For 7 crystals that contain aluminium, the table gives shear modulus and Poisson's ratio. Everything in it was computed with MACE-MPA-0 in MACE.

\begin{tabular}{lrr}
\hline
crystal & shear modulus (GPa) & Poisson's ratio \\
\hline
Al5Co (P4/mmm) & 37.8 & 0.3299 \\
AlN (rock salt) & 222.4 & 0.1556 \\
Al6As3P2N (P3m1) & 27.6 & 0.3537 \\
MnAl2Re3 (Amm2) & 109.8 & 0.2905 \\
YAl3O6 (Pm) & 52.6 & 0.3075 \\
Al4Rh3 (Cm) & 48.9 & 0.2921 \\
Al4CuRh (C2/m) & 47.3 & 0.3412 \\
\hline
\end{tabular}

As a rule, a higher shear modulus goes along with a lower Poisson's ratio in this table, though it doesn't hold for every pair. YAl3O6 and Al4Rh3 go against it. The shear modulus of YAl3O6 is higher than that of Al4Rh3 (52.6 GPa and 48.9 GPa), but the Poisson's ratio of YAl3O6 is higher: 0.3075 compared with 0.2921.